**Crystals that contain tungsten: calculated mean nearest-neighbour distance, density and minimum direct gap**

Using CP2K at the rev-vdW-DF2 level, we calculated the mean nearest-neighbour distance, density and minimum direct gap of 15 crystals that contain tungsten. The results are tabulated below. Note on the mean atomic mass: it follows from the composition and is not an output of the calculations.

<table>
<tr><th>crystal</th><th>structure</th><th>mean nearest-neighbour distance (Å)</th><th>mean atomic mass (u)</th><th>density (g/cm³)</th><th>minimum direct gap (eV)</th></tr>
<tr><td>W3MoTe8</td><td>Imm2</td><td>2.76</td><td>139.02</td><td>8.70</td><td>0.896</td></tr>
<tr><td>W2Mo2Te7Se</td><td>Pm</td><td>2.71</td><td>127.65</td><td>8.12</td><td>0.799</td></tr>
<tr><td>WMoTeSe3</td><td>P3m1</td><td>2.59</td><td>107.38</td><td>7.98</td><td>0.735</td></tr>
<tr><td>WTeS</td><td>P-3m1</td><td>2.54</td><td>114.50</td><td>8.65</td><td>1.517</td></tr>
<tr><td>W4TeSe4S3</td><td>P3m1</td><td>2.52</td><td>106.25</td><td>8.62</td><td>0.594</td></tr>
<tr><td>WMoTe2S2</td><td>Cm</td><td>2.52</td><td>99.85</td><td>7.31</td><td>1.081</td></tr>
<tr><td>W4Se5S3</td><td>P3m1</td><td>2.49</td><td>102.20</td><td>8.55</td><td>1.125</td></tr>
<tr><td>W2SeS3</td><td>P3m1</td><td>2.44</td><td>90.47</td><td>8.00</td><td>1.359</td></tr>
<tr><td>W2SeS3</td><td>Cm</td><td>2.43</td><td>90.47</td><td>8.03</td><td>1.585</td></tr>
<tr><td>WMoS4</td><td>P-3m1</td><td>2.42</td><td>68.01</td><td>6.24</td><td>1.521</td></tr>
<tr><td>W2Mo2SeS7</td><td>Cm</td><td>2.42</td><td>71.91</td><td>6.53</td><td>1.453</td></tr>
<tr><td>W3MoS8</td><td>P-6m2</td><td>2.41</td><td>75.33</td><td>6.98</td><td>1.485</td></tr>
<tr><td>Cu2WS4</td><td>P-42m</td><td>2.27</td><td>62.74</td><td>4.77</td><td>1.698</td></tr>
<tr><td>WS3</td><td>P-42_1m</td><td>2.18</td><td>70.00</td><td>3.73</td><td>1.151</td></tr>
<tr><td>WMoO4</td><td>Cm</td><td>2.02</td><td>57.30</td><td>8.40</td><td>1.351</td></tr>
</table>

The mean nearest-neighbour distance ranges from 2.02 Å for WMoO4 to 2.76 Å for W3MoTe8. The mean atomic mass and the mean nearest-neighbour distance broadly move together: crystals with a higher mean atomic mass mostly show a larger mean nearest-neighbour distance. The tendency does not hold for W3MoS8 and WMoS4. The mean atomic mass is 75.33 u for W3MoS8 and 68.01 u for WMoS4, while the mean nearest-neighbour distance is 2.41 Å and 2.42 Å respectively, so the mean nearest-neighbour distance of W3MoS8 is smaller.